### Calculated change in volume per atom and distance to the site's neighbours of point defects in crystals that contain arsenic

This table lists 13 point defects in crystals that contain arsenic together with their change in volume per atom and distance to the site's neighbours, each computed with r2SCAN+D3(BJ) as implemented in VASP.

| crystal | crystal structure | defect | change in volume (%) | mean distance to neighbours (Å) |
|---|---|---|---|---|
| Sb2AsS2 | C2/m | I-doped, cell of 30 atoms | 2.9 | 2.918 |
| AlInAs2 | P-3m1 | 25% Sn | 7.5 | 3.086 |
| Ga2AsN | P-4m2 | Se-doped, cell of 32 atoms | 4.6 | 2.573 |
| As2Te3 | P-1 | P-doped, cell of 50 atoms | -0.2 | 2.572 |
| B3SbAs2 | P3m1 | Te-doped, cell of 24 atoms | 2.4 | 2.261 |
| As2TeC2 | P-3m1 | Se-doped, cell of 35 atoms | -0.9 | 2.388 |
| Ga5Sb2AsP2 | R3m | 20% Zn | -1.9 | 2.554 |
| Al5InAs6 | P-3m1 | Si-doped, cell of 36 atoms | -0.1 | 2.603 |
| WAsI | Pm | 25% Nb | 2.9 | 2.838 |
| GaIn2AsP2 | P3m1 | Pb-doped, cell of 36 atoms | 1.4 | 2.690 |
| GaIn5As3N3 | P31m | Sb-doped, cell of 36 atoms | 1.3 | 2.671 |
| Ga3SbAs2 | P3m1 | 25% C | -8.4 | 2.209 |
| TiZnAs2S8 | C2 | 12.5% P | 1.2 | 2.205 |

- In broad terms, the change in volume per atom tends to be larger where the distance to the site's neighbours is larger.
- Comparing Ga5Sb2AsP2 with 20% Zn with TiZnAs2S8 with 12.5% P illustrates a departure from the trend. With a distance to the site's neighbours of 2.554 Å against 2.205 Å, Ga5Sb2AsP2 with 20% Zn might be expected to follow the pattern, yet its change in volume per atom of -1.9 % is smaller than the 1.2 % found for TiZnAs2S8 with 12.5% P.
- Of the crystals considered, AlInAs2 with 25% Sn has the largest distance to the site's neighbours, at 3.086 Å, whereas TiZnAs2S8 with 12.5% P has the smallest, at 2.205 Å.